# Crystals that contain antimony: volume per atom and density

The table below lists volume per atom and density for 15 crystals that contain antimony, calculated with AM05 in SIESTA 5.4.2. Unlike the other columns, mean atomic mass follows from the formula and was not calculated.

| crystal | structure | mean atomic mass (u) | volume per atom (Å³) | density (g/cm³) |
|---|---|---|---|---|
| Li3Cu2SbO6 | C2/m | 30.5 | 9.89 | 5.117 |
| TaSbO5 | Pm | 54.7 | 14.12 | 6.429 |
| AlGa3SbP3 | R3m | 56.4 | 22.65 | 4.132 |
| Ga3InSbN3 | Cm | 61.0 | 19.00 | 5.329 |
| Ga2SbP | P3m1 | 73.0 | 24.71 | 4.909 |
| AlInSbP | Pmm2 | 73.6 | 27.47 | 4.451 |
| TaPb2SbO6 | Amm2 | 81.3 | 16.14 | 8.366 |
| In8SbAsP6 | Cm | 81.3 | 27.41 | 4.926 |
| GaIn5SbAs5 | Cm | 95.0 | 28.88 | 5.463 |
| AlGa2InSb4 | P-4m2 | 96.0 | 30.69 | 5.197 |
| SnSb2Te2S2 | I-4m2 | 97.4 | 27.84 | 5.808 |
| CaCd2Sb2 | P-3m1 | 101.7 | 28.25 | 5.978 |
| GaIn2Sb3 | P3m1 | 110.8 | 33.38 | 5.510 |
| InAg9BiSb | P3m1 | 118.0 | 18.96 | 10.335 |
| Bi3Sb | Cm | 187.2 | 34.17 | 9.095 |

In most cases, the crystal with the higher mean atomic mass also has the larger volume per atom. Compare InAg9BiSb with AlInSbP: mean atomic mass 118.0 u against 73.6 u, so InAg9BiSb has the higher mean atomic mass. Its volume per atom, 18.96 Å³, is still smaller than the 27.47 Å³ of AlInSbP.